### Calculated density and lattice parameter a of crystals with the diamond structure

The table below lists the calculated density and lattice parameter a of 15 crystals with the diamond structure. All values were obtained with PBE in VASP.

```json
[
  {"crystal": "H", "density (g/cm³)": 0.5, "a (Å)": 3.01},
  {"crystal": "Rh", "density (g/cm³)": 8.1, "a (Å)": 5.52},
  {"crystal": "Re", "density (g/cm³)": 13.8, "a (Å)": 5.64},
  {"crystal": "Mo", "density (g/cm³)": 6.9, "a (Å)": 5.70},
  {"crystal": "S", "density (g/cm³)": 2.2, "a (Å)": 5.78},
  {"crystal": "Pd", "density (g/cm³)": 7.3, "a (Å)": 5.80},
  {"crystal": "Li", "density (g/cm³)": 0.5, "a (Å)": 5.86},
  {"crystal": "As", "density (g/cm³)": 4.3, "a (Å)": 6.12},
  {"crystal": "Au", "density (g/cm³)": 11.1, "a (Å)": 6.17},
  {"crystal": "In", "density (g/cm³)": 5.0, "a (Å)": 6.72},
  {"crystal": "Mg", "density (g/cm³)": 1.0, "a (Å)": 6.87},
  {"crystal": "Br", "density (g/cm³)": 3.1, "a (Å)": 7.01},
  {"crystal": "Bi", "density (g/cm³)": 7.2, "a (Å)": 7.29},
  {"crystal": "Ba", "density (g/cm³)": 3.8, "a (Å)": 7.83},
  {"crystal": "I", "density (g/cm³)": 3.5, "a (Å)": 7.83}
]
```

Within this table, the density and the lattice parameter a show no clear relation to each other.